### Mean nearest-neighbour distance and density for a set of crystals of space group Imm2

I calculated the mean nearest-neighbour distance and density of 16 crystals of space group Imm2 with MACE-MPA-0 in MACE 0.3.16, and the results are in the table below. The mean atomic mass needs no calculation of this kind, since it follows from the formula of each crystal.

| crystal | mean nearest-neighbour distance (Å) | mean atomic mass (u) | density (g/cm³) |
|---|---|---|---|
| Mg2Cu2SiGeO8 | 1.822 | 28.89 | 4.7 |
| Zn4CuO5 | 1.993 | 40.51 | 5.4 |
| ZnAl2In2CdO8 | 2.002 | 42.10 | 5.8 |
| TiSi2SnC2 | 2.043 | 41.13 | 4.6 |
| KNaLa2Ti4O12 | 2.067 | 36.17 | 4.9 |
| Sc4In2BN7 | 2.087 | 37.02 | 5.3 |
| Si2Ge2SnC | 2.121 | 55.36 | 4.7 |
| Hf2Ti2NbC5 | 2.222 | 60.57 | 8.8 |
| Zn2BeSeS2 | 2.223 | 47.14 | 4.1 |
| Zr2HfNb2C2N3 | 2.239 | 61.28 | 8.6 |
| Zn3SeS2 | 2.378 | 56.54 | 4.4 |
| Fe3CoNi3 | 2.492 | 57.51 | 8.4 |
| Al3SbAs2 | 2.503 | 58.76 | 3.9 |
| Al2CoPt2 | 2.509 | 100.61 | 11.9 |
| Zn2NiTe3 | 2.568 | 95.38 | 5.7 |
| MgHfFe2Pt2 | 2.604 | 117.44 | 12.4 |

Looking down the columns, the crystals with the higher mean atomic mass usually also have the larger mean nearest-neighbour distance. Compare ZnAl2In2CdO8 and Sc4In2BN7: the mean atomic mass is higher for ZnAl2In2CdO8 (42.10 u, against 37.02 u), but the mean nearest-neighbour distance is smaller (2.002 Å, against 2.087 Å). The mean nearest-neighbour distance ranges from 1.822 Å for Mg2Cu2SiGeO8 to 2.604 Å for MgHfFe2Pt2.